For each of 18 crystals of space group P31m that contain phosphorus, lattice parameter a and effective hole mass are given. These were obtained with PBEsol, run in VASP 6.6.1.

```
crystal        a (Å)  hole mass (mₑ)
Al3In3SbAs3P2  7.182           0.160
GaIn5P6        7.092           0.159
Al6Sb2As3P     7.089           0.280
Al3Ga3Sb2As3P  7.060           0.179
Ga3In3SbP5     7.034           0.157
AlIn3B2Sb3P3   6.941           0.174
Al3Ga3SbAs3P2  6.922           0.232
AlGa2In3P6     6.911           0.238
Al5InP6        6.763           0.395
AlGa5P6        6.646           0.282
Al6P5N         6.453           0.427
Al3GaB2P6      6.244           0.400
Mg3SiGe2P3N3   6.118           0.353
Mg3Si2GeP3N3   6.078           0.388
Al5GaP2N4      5.837           0.589
Ga6PN5         5.699           0.391
GaB5P6         5.694           0.339
B6SbP5         5.647           0.392
```

A tendency is seen: as the lattice parameter a rises, the effective hole mass mostly falls. Compare Al6P5N (lattice parameter a 6.453 Å, effective hole mass 0.427 mₑ) with GaB5P6 (lattice parameter a 5.694 Å, effective hole mass 0.339 mₑ). Al6P5N has the larger lattice parameter a, yet the larger effective hole mass.

Of all entries, Al3In3SbAs3P2 has the largest lattice parameter a (7.182 Å) and B6SbP5 the smallest (5.647 Å). Averaged over the 6 crystals that contain indium, the lattice parameter a is 6.987 Å. Over the remaining crystals it is 6.291 Å.